**Calculated electron affinity, ionisation energy and minimum direct gap for films with (100) faces**

The table below lists the electron affinity, ionisation energy and minimum direct gap of 10 films with (100) faces. All values were calculated with r2SCAN in GPAW 26.7.0. All structures were first relaxed with PBEsol. Only then were the listed properties calculated, with a different method.

```
crystal          crystal structure             film  electron affinity (eV)  ionisation energy (eV)  minimum direct gap (eV)
Ga2O3(100)                    C2/m           17.9 Å                    4.49                    7.41                      2.9
Al2GaP2N(100)                 Imm2            9.0 Å                    4.24                    5.44                      1.2
NaLiGa2Te4(100)                I-4           16.9 Å                    3.78                    5.55                      1.8
AlGa2P3(100)                 I-4m2            3.9 Å                    3.66                    6.00                      2.4
Cd4HgTe5(100)                 Imm2            6.9 Å                    3.65                    5.38                      1.7
Al2GaP3(100)                 I-4m2            3.9 Å                    3.64                    6.15                      2.6
Si5Ge(100)                   I-4m2  7.7 Å, H-capped                    3.43                    4.84                      1.4
Pb2SeS(100)                 Pmn2_1            8.6 Å                    3.40                    4.67                      1.4
LiGaS2(100)                 Pna2_1           16.4 Å                    3.38                    6.31                      2.9
KCu3S2(100)                   C2/m           13.2 Å                    2.96                    3.39                      0.6
```

- As a rule, crystals with a larger minimum direct gap also have a higher ionisation energy, though the tendency is not strict.
- Compare Si5Ge(100) with Al2GaP2N(100): the minimum direct gap of Si5Ge(100) is larger (1.4 eV against 1.2 eV), while its ionisation energy is lower (4.84 eV against 5.44 eV). This runs against the tendency.
- The 6 crystals that contain gallium have a mean minimum direct gap of 2.3 eV. For the others the mean is 1.3 eV.